This memo covers 16 films with (110) faces. For each one the table gives the band gap and ionisation energy, calculated with LDA in GPAW. Structural relaxation was done separately, with PBE, before the calculations reported here.

| crystal | crystal structure | film | band gap (eV) | ionisation energy (eV) |
|---|---|---|---|---|
| InSb(110) | zinc blende | 7.0 Å | 0.3 | 4.83 |
| AlAs(110) | zinc blende | 6.1 Å | 0.3 | 5.56 |
| Hg3TeS2(110) | – | 7 Å, S at the surface | 0.3 | 5.83 |
| GaSb(110) | – | 9 Å, Sb at the surface | 0.4 | 4.77 |
| InAs(110) | zinc blende | 10.9 Å | 0.5 | 5.06 |
| YScInN3(110) | – | 10 Å, Y at the surface | 0.7 | 4.08 |
| PbS(110) | rock salt | 12.7 Å | 1.0 | 4.88 |
| GaCuS2(110) | I-42d | 7.6 Å | 1.2 | 5.43 |
| CdS(110) | zinc blende | 8.4 Å | 1.5 | 6.23 |
| ZnSe(110) | zinc blende | 10.1 Å | 1.5 | 5.91 |
| Si5Te2S8(110) | – | 10 Å, Te at the surface | 1.6 | 5.62 |
| ZnS(110) | zinc blende | 9.6 Å | 2.1 | 6.28 |
| AlN(110) | zinc blende | 6.2 Å | 2.5 | 6.02 |
| SiC(110) | zinc blende | 4.7 Å, H-capped | 2.6 | 5.40 |
| SiO2(110) | rutile | 12.0 Å | 3.9 | 8.29 |
| HfSiO4(110) | I4_1/amd | 7.0 Å | 4.0 | 8.14 |

The ionisation energy ranges from 4.08 eV for YScInN3(110) to 8.29 eV for SiO2(110). I see a tendency for the ionisation energy to follow the band gap: where the band gap is larger, the ionisation energy is mostly higher too.

One exception is PbS(110): its band gap is larger than that of Hg3TeS2(110) (1.0 eV against 0.3 eV), yet its ionisation energy is lower (4.88 eV against 5.83 eV). A further counterexample is SiC(110) compared with CdS(110). The band gap of SiC(110) is larger (2.6 eV vs. 1.5 eV), while its ionisation energy of 5.40 eV is lower than the 6.23 eV I computed for CdS(110). Averaged over the 4 crystals that contain silicon, the ionisation energy is 6.86 eV, against 5.41 eV for the rest.